**Results for crystals that contain beryllium: volume per atom and band gap**

Below are volume per atom and band gap for 16 crystals that contain beryllium. All numbers come from our own SCAN calculations in GPAW.

| crystal | structure | volume per atom (Å³) | band gap (eV) |
|---|---|---|---|
| BeGeP2 | I-42d | 17.48 | 1.14 |
| K2Be2AsP | P-6m2 | 21.57 | 1.15 |
| BeSe | wurtzite | 17.19 | 3.69 |
| BeSe | zinc blende | 17.17 | 3.11 |
| BeO | wurtzite | 6.94 | 8.39 |
| BeSe | rock salt | 14.82 | 0.26 |
| K2Be2BiAs | P-6m2 | 25.89 | 0.49 |
| Sc2BeP2S | P-6m2 | 21.23 | 0.77 |
| Be2SiGeAs4 | I-4 | 19.31 | 0.83 |
| Zn2Be2SeS3 | P3m1 | 17.66 | 2.72 |
| BeTe | wurtzite | 22.43 | 2.47 |
| Be2SiGeAs2P2 | P1 | 18.14 | 0.92 |
| Be2SiGeP4 | I-4 | 17.06 | 1.09 |
| BeSe | NiAs type | 14.80 | 0.71 |
| ZnBeS2 | P-4m2 | 16.82 | 3.51 |
| BePd | CsCl type | 11.00 | 0.00 |

The volume per atom and the band gap vary here without any clear connection. The band gap spans from 0.00 eV for BePd to 8.39 eV for BeO. Some of these crystals exist only on paper, and calculations like these do not show which of them can be made.